## Calculated Poisson's ratio, shear modulus and transverse speed of sound for crystals that contain tellurium

The table lists Poisson's ratio, shear modulus and transverse speed of sound for 8 crystals that contain tellurium. All values were calculated at the PBE+D3(BJ) level with SIESTA.

\begin{tabular}{lrrrr}
\hline
crystal & structure & Poisson's ratio & shear modulus (GPa) & transverse speed of sound (km/s) \\
\hline
MgTe & zinc blende & 0.360 & 11.05 & 1.7 \\
ZnCdTe2 & P3m1 & 0.351 & 15.60 & 1.7 \\
Zn3Hg3Te2Se3S & P31m & 0.368 & 16.13 & 1.6 \\
ZnHgTeSe & P3m1 & 0.381 & 13.58 & 1.4 \\
CdTe & zinc blende & 0.388 & 11.09 & 1.4 \\
Cd2TeSe & P3m1 & 0.397 & 10.38 & 1.3 \\
HgCdTe2 & P-4m2 & 0.386 & 12.40 & 1.3 \\
Mg3Ag2Te4 & P-43m & 0.404 & 8.55 & 1.3 \\
\hline
\end{tabular}

The Poisson's ratio and the shear modulus tend to move in opposite directions. ZnHgTeSe breaks the pattern when set beside MgTe. Its Poisson's ratio is higher (0.381 against 0.360). Its shear modulus, however, is higher (13.58 GPa against 11.05 GPa).